## Calculated values: minimum direct gaps of crystals that contain nitrogen

Below are 8 crystals that contain nitrogen with their minimum direct gaps. The values come from calculations with HSE06, run in VASP. All calculations start from structures relaxed with PBE. The mean atomic mass is fixed by the formula. It is not an output of the calculations.

| crystal | mean atomic mass (u) | minimum direct gap (eV) |
|---|---|---|
| GaIn5N6 (Cm) | 61 | 0.64 |
| ScAl2GaN4 (Cm) | 28 | 4.39 |
| Sc2AlIn2BN6 (Cm) | 37 | 2.47 |
| ScAlGa2N4 (P3m1) | 33 | 3.55 |
| ScN (P6_3/mmc) | 29 | 2.31 |
| ScInBN3 (P-3m1) | 35 | 2.01 |
| YSc2InN4 (Cmmm) | 44 | 1.85 |
| Li2ZrN2 (P-3m1) | 27 | 3.51 |

ScAl2GaN4 has the largest minimum direct gap in the table, 4.39 eV. GaIn5N6 has the smallest minimum direct gap, 0.64 eV. A higher mean atomic mass goes with a smaller minimum direct gap in most cases here.

One exception is ScAl2GaN4 against Li2ZrN2. ScAl2GaN4 has the higher mean atomic mass (28 u against 27 u), but its minimum direct gap is larger: 4.39 eV against 3.51 eV. Averaged over the 4 crystals that contain indium, the minimum direct gap is 1.74 eV. For the others it is 3.44 eV.